We report the volume per atom, effective hole mass and density of 9 crystals that contain aluminium, calculated at the r2SCAN level with VASP.

| crystal | structure | volume per atom (Å³) | hole mass (mₑ) | density (g/cm³) |
|---|---|---|---|---|
| Sc6Al3Ga2InN12 | P-1 | 10.450 | 0.65 | 5.12 |
| Al3In3AsP5 | Cm | 23.351 | 0.34 | 3.88 |
| AlGa3Sb4 | P3m1 | 29.025 | 0.10 | 5.17 |
| Al3GaIn6P10 | C2 | 23.471 | 0.26 | 4.07 |
| Al2Ga5InAs8 | Cm | 23.441 | 0.17 | 4.94 |
| Al3SbAsP | C222_1 | 24.051 | 0.27 | 3.55 |
| ScAl2CNO | R-3m | 11.137 | 0.43 | 3.50 |
| Al3BN4 | Cm | 9.204 | 0.82 | 3.33 |
| Al4AsP3 | P-43m | 21.050 | 0.34 | 2.72 |

- In broad terms, the volume per atom tends to be smaller where the effective hole mass is larger.
- Al3SbAsP and Al2Ga5InAs8 run counter to this tendency. The effective hole mass of Al3SbAsP (0.27 mₑ) exceeds that of Al2Ga5InAs8 (0.17 mₑ), whereas the volume per atom of Al3SbAsP (24.051 Å³) is larger than that of Al2Ga5InAs8 (23.441 Å³).
- The largest volume per atom in the table belongs to AlGa3Sb4 (29.025 Å³), and the smallest to Al3BN4 (9.204 Å³).
- The mean volume per atom is 10.264 Å³ for the 3 crystals that contain nitrogen and 24.065 Å³ for all others.